# Lattice parameter c, volume per atom and lattice parameter b across crystals of space group F222 that contain germanium

Below are 11 crystals of space group F222 that contain germanium. For each, lattice parameter c, volume per atom and lattice parameter b were computed with SevenNet-0 in SevenNet 0.13.0.

<table>
<tr><th>crystal</th><th>c (Å)</th><th>volume per atom (Å³)</th><th>b (Å)</th></tr>
<tr><td>TiNbGe4</td><td>9.0882</td><td>16.413</td><td>8.6189</td></tr>
<tr><td>TiVGe4</td><td>8.8372</td><td>15.465</td><td>8.4653</td></tr>
<tr><td>ZrVGe4</td><td>9.1852</td><td>16.572</td><td>8.6380</td></tr>
<tr><td>LuVGe4</td><td>9.3667</td><td>17.311</td><td>8.6927</td></tr>
<tr><td>TiNiSi2Ge2</td><td>8.9713</td><td>14.502</td><td>7.9837</td></tr>
<tr><td>TiSiGe</td><td>8.8094</td><td>15.160</td><td>8.3673</td></tr>
<tr><td>ScVGe4</td><td>9.1461</td><td>16.531</td><td>8.5816</td></tr>
<tr><td>HfNiSi2Ge2</td><td>9.2319</td><td>15.551</td><td>8.3118</td></tr>
<tr><td>TiMoSi2Ge2</td><td>8.6988</td><td>14.959</td><td>8.5040</td></tr>
<tr><td>TiWSi2Ge2</td><td>8.7914</td><td>14.758</td><td>8.3539</td></tr>
<tr><td>VNiSi2Ge2</td><td>8.8673</td><td>13.729</td><td>7.8898</td></tr>
</table>

The volume per atom ranges from 13.729 Å³ for VNiSi2Ge2 to 17.311 Å³ for LuVGe4. Crystals with a larger lattice parameter b tend to have a larger volume per atom. Compare TiMoSi2Ge2 with HfNiSi2Ge2. The lattice parameter b is 8.5040 Å for TiMoSi2Ge2 and 8.3118 Å for HfNiSi2Ge2. The volume per atom is 14.959 Å³ and 15.551 Å³. So TiMoSi2Ge2 has the larger lattice parameter b and yet the smaller volume per atom. Averaged over the 6 crystals that contain silicon, the volume per atom is 14.777 Å³. Over all other crystals it is 16.458 Å³.